Table of volume per atom and density for crystals of three elements

In this experiment 8 crystals of three elements were calculated with rVV10 in the unnamed plane-wave code, and their volume per atom and density are set out below. The mean atomic mass is not a calculated result. It follows directly from the chemical formula.

| crystal | structure | mean atomic mass (u) | volume per atom (Å³) | density (g/cm³) |
|---|---|---|---|---|
| ZrPtSi2 | Pmn2_1 | 85.6 | 16.2 | 8.8 |
| PtSn3Te8 | P-3m1 | 131.0 | 30.9 | 7.0 |
| NbMoSe4 | P-6m2 | 84.1 | 21.9 | 6.4 |
| Ge2TeS | P2_1/m | 76.2 | 26.0 | 4.9 |
| HfTiS4 | C2/m | 59.1 | 21.2 | 4.6 |
| Ti3NbO8 | P2/m | 30.4 | 11.1 | 4.5 |
| Na2TeO3 | Pma2 | 36.9 | 16.1 | 3.8 |
| CoPS3 | C2 | 37.2 | 18.0 | 3.4 |

Sorting the table by volume per atom shows the mean atomic mass increasing for the most part. A departure from this is found for Ge2TeS and ZrPtSi2. Although the volume per atom of Ge2TeS is larger (26.0 Å³ versus 16.2 Å³), its mean atomic mass is lower (76.2 u versus 85.6 u). ZrPtSi2 and Na2TeO3 are close in volume per atom, at 16.2 Å³ and 16.1 Å³, yet distinctly apart in mean atomic mass, at 85.6 u and 36.9 u.